**Notes on density of states near the Fermi level, outward shift of the neighbours and maximum shift of a host atom of aluminium vacancies in crystals that contain aluminium**

I used VASP with PBEsol to calculate the density of states near the Fermi level, outward shift of the neighbours and maximum shift of a host atom of the 7 aluminium vacancies in crystals that contain aluminium in this table.

| crystal | crystal structure | defect | DOS within 0.4 eV of the Fermi level (states/eV per atom) | mean outward shift of neighbours (Å) | max. shift of a host atom (Å) |
|---|---|---|---|---|---|
| SrAl4 | I4/mmm | Al vacancy (4-fold site), cell of 44 atoms | 0.32 | -0.35 | 0.35 |
| Al4CuRu | P4/mmm | Al vacancy, cell of 23 atoms | 0.37 | -0.08 | 0.34 |
| Al12Mo | Im-3 | Al vacancy, cell of 25 atoms | 0.42 | -0.03 | 0.27 |
| AlCo | CsCl type | Al vacancy, cell of 31 atoms | 0.41 | -0.01 | 0.04 |
| TiAl2 | I4_1/amd | Al vacancy (next to 8 Al and 4 Ti), cell of 23 atoms | 0.51 | -0.01 | 0.08 |
| Mg7Al | P-6m2 | Al vacancy, cell of 47 atoms | 0.40 | 0.00 | 0.03 |
| Al2Ni | CdI2 type | Al vacancy, cell of 26 atoms | 0.46 | 0.01 | 0.06 |

The Al vacancy in SrAl4 has the largest maximum shift of a host atom in the table, 0.35 Å, and the Al vacancy in Mg7Al has the smallest maximum shift of a host atom, 0.03 Å. As a rule in this table, a larger maximum shift of a host atom goes together with a smaller outward shift of the neighbours. An exception is the Al vacancy in Al2Ni: its maximum shift of a host atom is larger than that of the Al vacancy in AlCo (0.06 Å against 0.04 Å), yet its outward shift of the neighbours is larger (0.01 Å against -0.01 Å).